In the following table, 11 point defects in crystals that contain nickel are compared by their density of states near the Fermi level and outward shift of the neighbours, as calculated with LDA in VASP.

```json
[
  {"crystal": "Al6NiRu", "crystal structure": "P-6m2", "defect": "Ni-on-Al antisite (next to 7 Al, 1 Ni and 3 Ru), cell of 32 atoms", "DOS within 0.4 eV of the Fermi level (states/eV per atom)": 0.25, "mean outward shift of neighbours (Å)": -0.1},
  {"crystal": "TiNiSi2", "crystal structure": "P4/mmm", "defect": "Si-on-Ti antisite, cell of 32 atoms", "DOS within 0.4 eV of the Fermi level (states/eV per atom)": 0.49, "mean outward shift of neighbours (Å)": -0.1},
  {"crystal": "Fe3Co2Ni", "crystal structure": "P4/mmm", "defect": "Co vacancy, cell of 23 atoms", "DOS within 0.4 eV of the Fermi level (states/eV per atom)": 1.15, "mean outward shift of neighbours (Å)": -0.1},
  {"crystal": "Co3NiSi8", "crystal structure": "Pm-3m", "defect": "Co vacancy, cell of 23 atoms", "DOS within 0.4 eV of the Fermi level (states/eV per atom)": 0.26, "mean outward shift of neighbours (Å)": 0.0},
  {"crystal": "NiRu", "crystal structure": "R-3m", "defect": "Ni-on-Ru antisite, cell of 32 atoms", "DOS within 0.4 eV of the Fermi level (states/eV per atom)": 1.39, "mean outward shift of neighbours (Å)": 0.0},
  {"crystal": "FeNi3Pt4", "crystal structure": "P-4m2", "defect": "Fe-on-Ni antisite (next to 4 Ni and 8 Pt), cell of 32 atoms", "DOS within 0.4 eV of the Fermi level (states/eV per atom)": 1.29, "mean outward shift of neighbours (Å)": 0.0},
  {"crystal": "Al5Ni2Cu2Pt", "crystal structure": "P3m1", "defect": "Al-on-Cu antisite (next to 7 Al, 3 Cu and 1 Pt), cell of 30 atoms", "DOS within 0.4 eV of the Fermi level (states/eV per atom)": 0.28, "mean outward shift of neighbours (Å)": 0.1},
  {"crystal": "In3Ni2", "crystal structure": "P-3m1", "defect": "In-on-Ni antisite, cell of 30 atoms", "DOS within 0.4 eV of the Fermi level (states/eV per atom)": 0.27, "mean outward shift of neighbours (Å)": 0.1},
  {"crystal": "Ti2NiRuSi2", "crystal structure": "R-3m", "defect": "Si-on-Ni antisite, cell of 24 atoms", "DOS within 0.4 eV of the Fermi level (states/eV per atom)": 0.55, "mean outward shift of neighbours (Å)": 0.1},
  {"crystal": "Zr2Ni", "crystal structure": "I4/mcm", "defect": "Zr-on-Ni antisite, cell of 24 atoms", "DOS within 0.4 eV of the Fermi level (states/eV per atom)": 1.08, "mean outward shift of neighbours (Å)": 0.1},
  {"crystal": "La2NiSi3", "crystal structure": "P-6m2", "defect": "Ni vacancy, cell of 23 atoms", "DOS within 0.4 eV of the Fermi level (states/eV per atom)": 0.60, "mean outward shift of neighbours (Å)": 0.2}
]
```

Knowing the density of states near the Fermi level of a crystal in this table gives little indication of its outward shift of the neighbours.